For 6 films that contain tin, the ionisation energy, electron affinity and band gap were calculated with RPBE using VASP 6.6.1, and the results are collected in the following table. Structural relaxation had been carried out with PBE before the properties were calculated.

```
crystal         crystal structure              film  ionisation energy (eV)  electron affinity (eV)  band gap (eV)
Rb2SnF6(10-10)              P-3m1            10.7 Å                   7.278                   1.818           5.46
Si3GeSn2(100)                Imm2   8.3 Å, H-capped                   4.431                   3.618           0.81
GeSn2C(11-20)                 R3m             7.9 Å                   4.112                   3.903           0.21
SnF2(001)                P4_12_12            19.3 Å                   5.837                   2.385           3.45
Ge3Sn(11-20)                  R3m  12.7 Å, H-capped                   4.325                   4.051           0.27
SnO2(100)                P4_2/nmc             7.2 Å                   6.578                   6.183           0.39
```

The two ends of the range in band gap are marked by Rb2SnF6(10-10), with 5.46 eV, and by GeSn2C(11-20), with 0.21 eV. Sorting the crystals by band gap reveals a general tendency for the ionisation energy to be higher where the band gap is larger. Comparing Si3GeSn2(100) with SnO2(100) shows a departure from the tendency: Si3GeSn2(100) has the larger band gap (0.81 eV versus 0.39 eV) but the lower ionisation energy (4.431 eV versus 6.578 eV). Taking the 3 crystals that contain germanium as one group, their mean band gap comes to 0.43 eV, against 3.10 eV for all other crystals in the table.